The table lists the density, formation energy and lattice parameter a of 12 crystals of space group P3m1 that contain carbon, calculated with PBE in VASP. Unlike the other columns, the mean atomic mass follows directly from the formula.

```
crystal      density (g/cm³)  formation energy (eV/atom)  mean atomic mass (u)   a (Å)
Ta3W3C4               15.300                      -0.240                 114.2  3.1172
NbW2CN2               13.001                      -0.436                  83.4  2.9264
HfNbWC3               11.986                      -0.514                  81.9  3.1811
TaVC                  10.774                      -0.535                  81.3  3.0252
Ta2Nb4C3N3            10.233                      -0.849                  67.6  3.0394
HfMo5CN5               9.805                      -0.496                  61.7  2.9030
HfC                    9.681                      -0.009                  95.3  3.4818
Mo3GeSnC3              6.781                       0.539                  64.4  3.4923
Ti3Nb3Al2C4            5.558                      -0.746                  43.7  3.1022
ZrNb3Si2C6             5.160                      -0.026                  41.5  3.3158
CdSiCS                 4.802                       0.091                  46.1  3.3677
Si4GeC                 3.113                       0.352                  32.8  3.6453
```

Of all entries, Si4GeC reaches the largest lattice parameter a (3.6453 Å), while HfMo5CN5 stays at the smallest (2.9030 Å). The table shows a tendency for the lattice parameter a to increase with the formation energy. NbW2CN2 and Ti3Nb3Al2C4 go against this tendency: NbW2CN2 has the higher formation energy (-0.436 eV/atom against -0.746 eV/atom), yet its lattice parameter a is smaller (2.9264 Å against 3.1022 Å). The mean lattice parameter a is 2.9563 Å for the 3 crystals that contain nitrogen and 3.3032 Å for all others.